The table lists band gaps for 11 crystals that contain bromine, calculated with r2SCAN in Quantum ESPRESSO. All structures were relaxed with PBEsol before these calculations. Mean atomic mass follows directly from composition and needs no calculation.

```json
[
  {"crystal": "NaBrF", "structure": "I4/mmm", "band gap (eV)": 1.2, "mean atomic mass (u)": 40.63},
  {"crystal": "CuBr", "structure": "zinc blende", "band gap (eV)": 1.1, "mean atomic mass (u)": 71.72},
  {"crystal": "K2PdBrCl3", "structure": "Amm2", "band gap (eV)": 1.6, "mean atomic mass (u)": 52.98},
  {"crystal": "RbBr", "structure": "zinc blende", "band gap (eV)": 4.6, "mean atomic mass (u)": 82.69},
  {"crystal": "Y2PBr3", "structure": "P4/mmm", "band gap (eV)": 0.0, "mean atomic mass (u)": 74.75},
  {"crystal": "Cu4BrN", "structure": "P-43m", "band gap (eV)": 1.0, "mean atomic mass (u)": 58.02},
  {"crystal": "RbKIBr", "structure": "P4/mmm", "band gap (eV)": 4.7, "mean atomic mass (u)": 82.84},
  {"crystal": "Na4I3BrO12", "structure": "R3", "band gap (eV)": 4.2, "mean atomic mass (u)": 37.23},
  {"crystal": "K2PtBr6", "structure": "P4/mnc", "band gap (eV)": 1.6, "mean atomic mass (u)": 83.63},
  {"crystal": "CaBr2", "structure": "rutile", "band gap (eV)": 5.0, "mean atomic mass (u)": 66.63},
  {"crystal": "LiBr", "structure": "wurtzite", "band gap (eV)": 5.6, "mean atomic mass (u)": 43.42}
]
```

Band gap and mean atomic mass show no clear relation in this table. Band gap ranges from 0.0 eV for Y2PBr3 to 5.6 eV for LiBr.